## Crystals of space group P-4m2, calculated minimum direct gaps

This table holds calculated minimum direct gaps for 8 crystals of space group P-4m2. The calculations used HSE06 and were run in VASP. Structures were taken from an earlier relaxation with LDA. Mean atomic mass comes from the chemical formula, not from the calculations.

<table>
<tr><th>crystal</th><th>minimum direct gap (eV)</th><th>mean atomic mass (u)</th></tr>
<tr><td>ScTaO4</td><td>4.481</td><td>48.32</td></tr>
<tr><td>YTaO4</td><td>4.412</td><td>55.64</td></tr>
<tr><td>GaInP2</td><td>2.007</td><td>61.62</td></tr>
<tr><td>Al3GaSb4</td><td>1.646</td><td>79.71</td></tr>
<tr><td>GaInN2</td><td>1.547</td><td>53.14</td></tr>
<tr><td>CdHgS2</td><td>1.350</td><td>94.28</td></tr>
<tr><td>GaInAs2</td><td>0.892</td><td>83.60</td></tr>
<tr><td>Ga2PN</td><td>0.343</td><td>46.11</td></tr>
</table>

The minimum direct gap does not follow the mean atomic mass in any clear way in these data. The mean minimum direct gap is 1.287 eV for crystals that contain gallium, of which there are 5. For the rest it is 3.414 eV.